The table lists the band gap and surface energy of 15 films with (10-10) faces, calculated with r2SCAN in GPAW.

| crystal | crystal structure | film | band gap (eV) | surface energy (J/m²) |
|---|---|---|---|---|
| MgS(10-10) | wurtzite | 3.5 Å | 4.23 | 0.495 |
| CsCdBr3(10-10) | P6_3/mmc | 13.2 Å | 3.73 | 0.096 |
| ZnSe(10-10) | wurtzite | 7.0 Å | 2.39 | 0.368 |
| AlP(10-10) | wurtzite | 10.0 Å | 2.18 | 0.911 |
| Cd2SeS(10-10) | P6_3mc | 3.7 Å | 2.04 | 0.320 |
| AlAs(10-10) | wurtzite | 13.9 Å | 1.83 | 0.757 |
| HgS(10-10) | wurtzite | 14.4 Å | 0.60 | 0.223 |
| Sr(10-10) | hcp | 14.5 Å | 0.00 | 0.385 |
| Hf2TiC3(10-10) | P-3m1 | 11.1 Å | 0.00 | 4.113 |
| TiGaNi(10-10) | P-62m | 17.4 Å | 0.00 | 2.361 |
| NbN(10-10) | NiAs type | 10.1 Å | 0.00 | 2.145 |
| Nb2Al3Cu(10-10) | P6_3/mmc | 4.4 Å | 0.00 | 2.196 |
| Ag2Au7(10-10) | P-31m | 8.6 Å | 0.00 | 1.039 |
| YGaPt(10-10) | P-62m | 12.6 Å | 0.00 | 1.562 |
| Nb2Al3Ni(10-10) | P6_3/mmc | 4.4 Å | 0.00 | 2.222 |

A larger band gap is, for the most part, accompanied by a lower surface energy. MgS(10-10) and HgS(10-10) go against this tendency: MgS(10-10) has the larger band gap of the two (4.23 eV against 0.60 eV), yet its surface energy, 0.495 J/m², is higher than that of HgS(10-10), 0.223 J/m². The mean surface energy is 0.346 J/m² for the 3 crystals that contain sulfur and 1.513 J/m² for the others. The highest surface energy in the table belongs to Hf2TiC3(10-10), the lowest surface energy to CsCdBr3(10-10).